The table lists the density of states near the Fermi level, surface energy, mean nearest-neighbour distance and work function of 9 films with (010) faces that contain platinum, which we calculate with PBEsol in Quantum ESPRESSO.

```
crystal          crystal structure    film  DOS within 0.2 eV of the Fermi level (states/eV per atom)  surface energy (J/m²)  mean nearest-neighbour distance (Å)  work function (eV)
VPt2(010)                     Immm   7.6 Å                                                      1.123                    3.1                               2.6156               4.865
Pt3Ge(010)                    C2/m   7.8 Å                                                      0.678                    2.1                               2.4573               5.332
Ti2NiPtSi2(010)             P2_1/m   3.7 Å                                                      0.779                    2.4                               2.3904               4.583
PtSi(010)                     Pnma   9.0 Å                                                      0.335                    1.7                               2.3766               5.037
La2AuPt(010)                  Amm2   5.9 Å                                                      0.761                    1.1                               2.9284               3.269
Cu3Pt(010)                    C2/m   6.8 Å                                                      0.413                    2.0                               2.4884               4.662
Pt2SiGe(010)                Pmc2_1  18.0 Å                                                      0.371                    1.9                               2.4151               4.713
NiCu2Pt(010)                  C2/m   3.9 Å                                                      1.495                    2.4                               2.4614               4.843
Au3Pt(010)                    C2/m   7.1 Å                                                      0.404                    1.5                               2.7418               5.162
```

Crystals with a higher density of states near the Fermi level mostly have a higher surface energy as well. An exception is La2AuPt(010), whose density of states near the Fermi level of 0.761 states/eV per atom is higher than that of Pt2SiGe(010) (0.371 states/eV per atom), while its surface energy, 1.1 J/m², is lower than that of Pt2SiGe(010), 1.9 J/m². The table places VPt2(010) at the top in surface energy, with 3.1 J/m², and La2AuPt(010) at the bottom, with 1.1 J/m².